**Calculated effective electron mass and minimum direct gap of crystals of four elements**

The table lists the effective electron mass and minimum direct gap of 10 crystals of four elements. All values were calculated with rev-vdW-DF2 in CP2K 2026.2. We used structures relaxed with PBEsol.

```json
[
  {"crystal": "MgHfAl2O6", "structure": "P4/mmm", "electron mass (mₑ)": 0.4, "minimum direct gap (eV)": 2.9},
  {"crystal": "K2Al2Sb2O7", "structure": "P-3m1", "electron mass (mₑ)": 0.7, "minimum direct gap (eV)": 3.5},
  {"crystal": "BaSrHf2O6", "structure": "P4/mmm", "electron mass (mₑ)": 0.5, "minimum direct gap (eV)": 4.1},
  {"crystal": "Ba2ZrTiO6", "structure": "Amm2", "electron mass (mₑ)": 0.7, "minimum direct gap (eV)": 3.1},
  {"crystal": "Cs2Al2Sb2O7", "structure": "P-3m1", "electron mass (mₑ)": 0.8, "minimum direct gap (eV)": 3.6},
  {"crystal": "YSc2In2N5", "structure": "Immm", "electron mass (mₑ)": 0.3, "minimum direct gap (eV)": 1.2},
  {"crystal": "CaZnAsF", "structure": "P4/nmm", "electron mass (mₑ)": 0.2, "minimum direct gap (eV)": 1.1},
  {"crystal": "CaHfAl2O6", "structure": "P4/mmm", "electron mass (mₑ)": 0.6, "minimum direct gap (eV)": 3.0},
  {"crystal": "HfAl2PbO6", "structure": "P4/mmm", "electron mass (mₑ)": 0.5, "minimum direct gap (eV)": 3.1},
  {"crystal": "BaCaTi2O6", "structure": "P4/mmm", "electron mass (mₑ)": 0.6, "minimum direct gap (eV)": 2.1}
]
```

In most cases, a larger effective electron mass goes with a larger minimum direct gap. Compare Ba2ZrTiO6 with BaSrHf2O6. The effective electron mass of Ba2ZrTiO6 is larger, at 0.7 mₑ against 0.5 mₑ. But its minimum direct gap is smaller, at 3.1 eV against 4.1 eV.